Crystals of three elements: band gap, volume per atom and Young's modulus

The table lists the band gap, volume per atom and Young's modulus of 7 crystals of three elements, calculated with PBEsol+D3(BJ)-ATM in the unnamed plane-wave code.

```
crystal          structure  band gap (eV)  volume per atom (Å³)  Young's modulus (GPa)
YAlO3                 Imma            4.4                   9.9                  270.8
ZrGeO4               I-4m2            3.2                  12.3                  149.2
YAlO3     cubic perovskite            2.8                   9.8                  374.9
NaMgP               P4/nmm            1.8                  20.2                   65.4
Al3AsP2               P3m1            1.2                  20.8                  111.8
Zn3HgTe4             P-43m            0.8                  28.5                   55.2
CaMg2Bi2             P-3m1            0.6                  28.2                   65.0
```

The Young's modulus is highest for YAlO3 (cubic perovskite) and lowest for Zn3HgTe4, at 374.9 GPa and 55.2 GPa. The volume per atom mostly falls as the Young's modulus rises, being smaller in crystals whose Young's modulus is higher. The tendency fails for Al3AsP2 compared with NaMgP: Young's modulus 111.8 GPa against 65.4 GPa, yet volume per atom 20.8 Å³ against 20.2 Å³, so its volume per atom is larger despite its higher Young's modulus. The Young's modulus averages 265.0 GPa among the 3 crystals that contain oxygen and 74.3 GPa among the others. Similar Young's modulus does not imply similar volume per atom: NaMgP and CaMg2Bi2 have 65.4 GPa and 65.0 GPa but 20.2 Å³ and 28.2 Å³.